## Calculated minimum direct gap, density and volume per atom in crystals of two elements

Calculations with PBEsol in VASP gave minimum direct gap, density and volume per atom for 9 crystals of two elements. The table collects the results. The mean atomic mass is not a calculated result. It follows from the formula.

| crystal | structure | minimum direct gap (eV) | mean atomic mass (u) | density (g/cm³) | volume per atom (Å³) |
|---|---|---|---|---|---|
| CeO2 | fluorite | 2.1 | 57.4 | 7.27 | 13.106 |
| Y2O3 | Pbcn | 4.3 | 45.2 | 5.42 | 13.828 |
| ZnF2 | P4_2/mnm | 3.4 | 34.5 | 4.91 | 11.660 |
| Sc2O3 | R-3 | 4.1 | 27.6 | 3.75 | 12.203 |
| MgO | R-3m | 4.0 | 20.2 | 3.56 | 9.405 |
| Li3Sb | Fm-3m | 2.5 | 35.6 | 3.46 | 17.103 |
| SnS2 | P6_222 | 0.9 | 60.9 | 2.86 | 35.420 |
| BeCl2 | P3_121 | 6.5 | 26.6 | 2.16 | 20.486 |
| NaSi | C2/c | 1.2 | 25.5 | 1.84 | 23.008 |

The density ranges from 1.84 g/cm³ for NaSi to 7.27 g/cm³ for CeO2. The density and the volume per atom tend to move in opposite directions in this table.

Compare CeO2 with MgO. The density of CeO2 is higher: 7.27 g/cm³ against 3.56 g/cm³. The volume per atom of CeO2 is larger: 13.106 Å³ against 9.405 Å³. CeO2 gives each atom more room than MgO does. Its density is nevertheless higher. Heavier atoms account for this, with 57.4 u for CeO2 and 20.2 u for MgO. Mass per atom divided by volume per atom gives the density. Another departure from the tendency involves Y2O3 and Sc2O3. Of the two, Y2O3 has the higher density (5.42 g/cm³ versus 3.75 g/cm³). Its volume per atom is larger, however, with 13.828 Å³ versus 12.203 Å³ for Sc2O3. The mean atomic mass of Y2O3 is 45.2 u. That of Sc2O3 is 27.6 u. This difference outweighs the larger volume per atom of Y2O3. As a result, Y2O3 is the denser crystal. Averaged over the 4 crystals that contain oxygen, the density is 5.00 g/cm³. Averaged over the others, it is 3.05 g/cm³.